# Films with (100) faces that contain tungsten, calculated surface energy, work function and density of states near the Fermi level

The table lists surface energy, work function and density of states near the Fermi level for 10 films with (100) faces that contain tungsten, calculated with PBE in SIESTA.

| crystal | crystal structure | film | surface energy (J/m²) | work function (eV) | DOS within 0.2 eV of the Fermi level (states/eV per atom) |
|---|---|---|---|---|---|
| TiW4(100) | C2/m | 6.5 Å | 3.669 | 3.903 | 1.23 |
| TiW(100) | P2_1/m | 8.2 Å | 2.670 | 2.933 | 1.24 |
| RuWO4(100) | Cmmm | 13.6 Å | 1.270 | 5.501 | 0.59 |
| VWO4(100) | Cmmm | 13.3 Å | 0.882 | 4.601 | 0.36 |
| VWN2(100) | Imm2 | 5.7 Å | 2.738 | 4.149 | 0.70 |
| TiTa2W3(100) | P2/m | 11.2 Å | 3.389 | 3.376 | 1.14 |
| W2Mo(100) | C2/m | 14.3 Å | 3.821 | 3.385 | 0.78 |
| TaWO4(100) | P-42_1m | 5.0 Å | 1.458 | 4.852 | 0.41 |
| WMoC(100) | I-4m2 | 6.5 Å | 2.317 | 4.056 | 0.60 |
| VWC(100) | Pmn2_1 | 5.9 Å | 3.626 | 3.778 | 0.88 |

Where the density of states near the Fermi level is higher, the work function is mostly smaller. An exception: the density of states near the Fermi level of TiW4(100) is higher than that of W2Mo(100) (1.23 states/eV per atom against 0.78 states/eV per atom), whereas its work function is larger (3.903 eV against 3.385 eV). Averaged over the 3 crystals that contain oxygen, the work function is 4.985 eV. For the rest it is 3.654 eV. The largest work function is found for RuWO4(100) and the smallest work function for TiW(100), at 5.501 eV and 2.933 eV. RuWO4(100) and WMoC(100) have nearly the same density of states near the Fermi level (0.59 states/eV per atom and 0.60 states/eV per atom) but clearly different work function (5.501 eV and 4.056 eV).